Results on maximum gap near the Fermi level and distance to the site's neighbours for iodine-doped crystals

Calculations with PBE in VASP 6.6.1 have now been completed for 12 iodine-doped crystals, and the table presents the resulting maximum gap near the Fermi level and distance to the site's neighbours.

| crystal | crystal structure | defect | max. gap near the Fermi level (eV) | mean distance to neighbours (Å) |
|---|---|---|---|---|
| ZnSe | I-4m2 | I-doped, −1% biaxial strain in the (001) plane, cell of 32 atoms | 1.1 | 2.83 |
| MgZn2SeS2 | P3m1 | I-doped, +1.5% biaxial strain in the (0001) plane, cell of 24 atoms | 1.5 | 2.85 |
| Zn3TeSeS | P3m1 | I-doped, cell of 36 atoms | 0.4 | 2.86 |
| Zn4Te3Se | R3m | I-doped, cell of 32 atoms | 0.7 | 2.90 |
| MgCd2Se3 | P3m1 | I-doped, cell of 24 atoms | 0.9 | 3.05 |
| Cd3HgSe2S2 | Pmm2 | I-doped, cell of 32 atoms | 0.3 | 3.07 |
| BiSb3Te6 | – | I-doped, sheet, cell of 20 atoms | 0.6 | 3.25 |
| Sb2TeSe2 | – | I-doped, sheet, cell of 35 atoms | 0.6 | 3.27 |
| SnBiSbTe4 | – | I-doped, sheet, cell of 28 atoms | 0.6 | 3.37 |
| K4NaCl5 | R-3m | I-doped, cell of 30 atoms | 4.4 | 3.38 |
| PbTe | rock salt | I-doped, cell of 32 atoms | 0.7 | 3.41 |
| TlCl | rock salt | I-doped, cell of 32 atoms | 2.4 | 3.43 |

The largest maximum gap near the Fermi level in the table belongs to I-doped K4NaCl5 (4.4 eV), the smallest to I-doped Cd3HgSe2S2 (0.3 eV). Within this set of crystals, the distance to the site's neighbours gives no reliable indication of the maximum gap near the Fermi level. I-doped PbTe and I-doped TlCl have nearly the same distance to the site's neighbours (3.41 Å and 3.43 Å) but clearly different values of maximum gap near the Fermi level (0.7 eV and 2.4 eV).